Films that contain arsenic: electron affinity, ionisation energy and minimum direct gap

Below are revTPSS results for 17 films that contain arsenic. The calculations were run in VASP 6.6.1 and give the electron affinity, ionisation energy and minimum direct gap of each crystal. Structural relaxation was done separately, using r2SCAN.

| crystal | crystal structure | film | electron affinity (eV) | ionisation energy (eV) | minimum direct gap (eV) |
|---|---|---|---|---|---|
| Al5SbAs3P(11-20) | R3m | 6.1 Å | 5.02 | 5.2 | 0.2 |
| In3Sb2As(010) | Imm2 | 20.3 Å | 4.37 | 4.6 | 0.2 |
| PtSbAs(001) | P2_13 | 6.2 Å | 4.51 | 4.9 | 0.4 |
| AlGa2Sb2As(100) | Imm2 | 8.6 Å | 4.14 | 4.7 | 0.6 |
| CdGeAs2(110) | I-42d | 6.3 Å | 4.64 | 5.2 | 0.6 |
| Al2GaAs2P(010) | Imm2 | 5.9 Å | 4.90 | 5.4 | 0.7 |
| InAs(110) | zinc blende | 10.8 Å | 4.10 | 4.9 | 0.8 |
| In3AsP2(010) | Imm2 | 18.9 Å | 4.24 | 5.0 | 0.8 |
| Al7Sb2As5(110) | – | 14 Å, Sb at the surface | 4.46 | 4.8 | 1.0 |
| In3As2P(100) | I-4m2 | 8.5 Å | 3.93 | 5.0 | 1.1 |
| GaIn2SbAs2(100) | Imm2 | 8.6 Å | 3.81 | 4.9 | 1.1 |
| Al2InSb2As(010) | Cm | 8.7 Å | 3.99 | 4.9 | 1.1 |
| AlGa4Sb2As3(11-20) | R3m | 8.3 Å | 4.01 | 4.9 | 1.2 |
| Si3As3N(0001) | P6_3/m | 9.6 Å | 4.04 | 5.3 | 1.4 |
| AlAs(110) | – | 14 Å, As at the surface | 4.50 | 5.4 | 1.4 |
| B3SbAs2(11-20) | P3m1 | 3.5 Å | 4.09 | 5.2 | 1.5 |
| Al4SbAsP2(11-20) | R3m | 4.1 Å | 3.65 | 5.7 | 2.1 |

There is an inverse tendency between minimum direct gap and electron affinity. Crystals with a larger minimum direct gap mostly show a smaller electron affinity. AlAs(110) and InAs(110) run against this trend. AlAs(110) has the larger minimum direct gap (1.4 eV against 0.8 eV). Yet its electron affinity is larger, at 4.50 eV against 4.10 eV. B3SbAs2(11-20) and GaIn2SbAs2(100) form another exception. The minimum direct gap of B3SbAs2(11-20) (1.5 eV) is larger than that of GaIn2SbAs2(100) (1.1 eV). The electron affinity of B3SbAs2(11-20) (4.09 eV) is, however, larger than that of GaIn2SbAs2(100) (3.81 eV).